Crystals of space group Cmmm: degree of spin polarisation near the Fermi level and formation energy

We calculated the degree of spin polarisation near the Fermi level and formation energy of 8 crystals of space group Cmmm with PBE, using Quantum ESPRESSO. The table shows the results. The mean atomic mass is taken from the formula, so it is not an output of the calculations.

```
crystal    degree of spin polarisation (%)  mean atomic mass (u)  formation energy (eV/atom)
CoAg                                 75.50                    83                       0.497
Co3Ni2Ru5                             6.59                    80                       0.178
Co3Ni2Pd5                            78.57                    83                       0.052
Fe5Co3Ni2                            70.66                    57                      -0.011
VWO4                                 67.32                    50                      -2.146
NbVO4                                82.55                    35                      -2.482
TaVO4                                98.85                    49                      -2.567
TiVO4                               100.00                    27                      -2.660
```

As a tendency, the formation energy decreases as the degree of spin polarisation near the Fermi level increases, so crystals with a higher degree of spin polarisation near the Fermi level mostly show a lower formation energy. An exception is CoAg, whose degree of spin polarisation near the Fermi level of 75.50 % is higher than that of VWO4 (67.32 %), while its formation energy, 0.497 eV/atom, is higher than that of VWO4, -2.146 eV/atom. For the 3 crystals that contain nickel, the mean degree of spin polarisation near the Fermi level comes to 51.94 %. The remaining crystals have a mean of 84.84 %.